The following table covers 10 films that contain sulfur. Their band gap and electron affinity are not measured values but results of HSEsol calculations that I carried out with VASP 6.6.1. I took the structures from an earlier relaxation with r2SCAN.

```
crystal,crystal structure,film,band gap (eV),electron affinity (eV)
Pb2TeS(11-20),R-3m,6.7 Å,0.20,4.476
Cu2GeS3(010),Cc,5.6 Å,0.72,5.237
InCdSbS(11-20),R3m,6.6 Å,1.70,3.823
BaAg2SnS4(010),I222,10.7 Å,2.20,3.889
Zn5TeSeS3(010),Imm2,5.9 Å,2.29,3.432
GaCuS2(110),I-42d,7.5 Å,2.63,3.581
K2S(111),antifluorite,4.3 Å,2.67,1.101
YbS(001),rock salt,17.0 Å,2.72,2.976
MgZn4S5(11-20),R3m,7.8 Å,3.80,3.101
MgCdS2(11-20),R3m,4.1 Å,3.81,3.310
```

As a tendency, the band gap and the electron affinity run in opposite directions: the crystals whose band gap is larger mostly have an electron affinity that is smaller. MgCdS2(11-20) does not fit this tendency: its band gap is larger than that of K2S(111) (3.81 eV against 2.67 eV), yet its electron affinity is larger (3.310 eV against 1.101 eV). The electron affinity is largest for Cu2GeS3(010) and smallest for K2S(111), with values of 5.237 eV and 1.101 eV. GaCuS2(110) and K2S(111) have nearly the same band gap (2.63 eV and 2.67 eV), yet their electron affinities differ clearly: 3.581 eV against 1.101 eV.